Crystals of three elements: bulk modulus, minimum direct gap and longitudinal speed of sound

Below are 6 crystals of three elements. Their bulk modulus, minimum direct gap and longitudinal speed of sound were calculated with RPBE. The program was VASP 6.6.1.

```
crystal   structure  bulk modulus (GPa)  minimum direct gap (eV)  longitudinal speed of sound (km/s)
Ga3BAs4       P-43m                66.9                      0.5                                5.12
Ga3AlAs4      P-43m                57.7                      0.5                                4.91
Zn2TeSe        P3m1                42.8                      0.5                                3.79
Sc2TeO2      I4/mmm                82.9                      1.6                                5.22
Al3As2P       I-4m2                68.6                      1.9                                6.30
ScAlN2       P4/mmm               202.0                      0.8                               10.17
```

The bulk modulus and the longitudinal speed of sound tend to rise together. There may be exceptions. The tendency does not hold for Sc2TeO2 and Al3As2P. The bulk modulus of Sc2TeO2 is 82.9 GPa, that of Al3As2P is 68.6 GPa. The longitudinal speed of sound of Sc2TeO2 is 5.22 km/s, that of Al3As2P is 6.30 km/s, so it is lower for Sc2TeO2. The highest bulk modulus in the table belongs to ScAlN2, at 202.0 GPa. The lowest belongs to Zn2TeSe, at 42.8 GPa.